For 10 crystals of space group P-6m2 that contain nitrogen we have calculated the density of states near the Fermi level and density with r2SCAN, and the runs were done in VASP. The results are tabulated below. Whether every crystal here can actually be made is not something these calculations tell us. Some are known only on paper.

```
crystal	DOS within 0.2 eV of the Fermi level (states/eV per atom)	density (g/cm³)
Ta2VN3	0.1	12.4
Na2NCl	0.3	2.1
NbW2CN2	0.3	13.2
Ti4AlInN2	0.5	5.5
W4MoN5	0.5	14.6
Hf2NbVN4	0.5	10.9
Ta4RuN5	0.4	13.8
Ta4VN5	0.0	13.5
TiTa2Nb2N5	0.3	10.4
Nb3MoN4	0.3	8.5
```

Density and density of states near the Fermi level do not appear to be connected in any clear way across these crystals.